Below are 9 crystals that contain zirconium. Their longitudinal speed of sound and minimum optical phonon frequency come from MACE-MPA-0+D3(BJ) calculations carried out in MACE.

| crystal | longitudinal speed of sound (km/s) | min. optical phonon at Γ (cm⁻¹) |
|---|---|---|
| ZrHfGe2O8 (I-4) | 6.96 | 148 |
| ZrHfSeO3 (Pmm2) | 4.65 | 73 |
| Zr3HfO8 (Pm) | 6.36 | 90 |
| Ba3Zr2SnO9 (P4/mmm) | 6.45 | 69 |
| Mg4ZrTiO8 (C2/m) | 8.17 | 60 |
| Mg4ZrSnO8 (P2/m) | 7.43 | 99 |
| ZrGeO4 (P2_1/c) | 7.57 | 65 |
| ZrGeO4 (P-42_1m) | 7.48 | 94 |
| KScZr2O6 (Amm2) | 6.84 | 60 |

No clear link between longitudinal speed of sound and minimum optical phonon frequency can be seen in these values. With longitudinal speeds of sound of 6.96 km/s and 6.84 km/s, ZrHfGe2O8 and KScZr2O6 are almost equal in this respect. Their minimum optical phonon frequencies, 148 cm⁻¹ and 60 cm⁻¹, are not.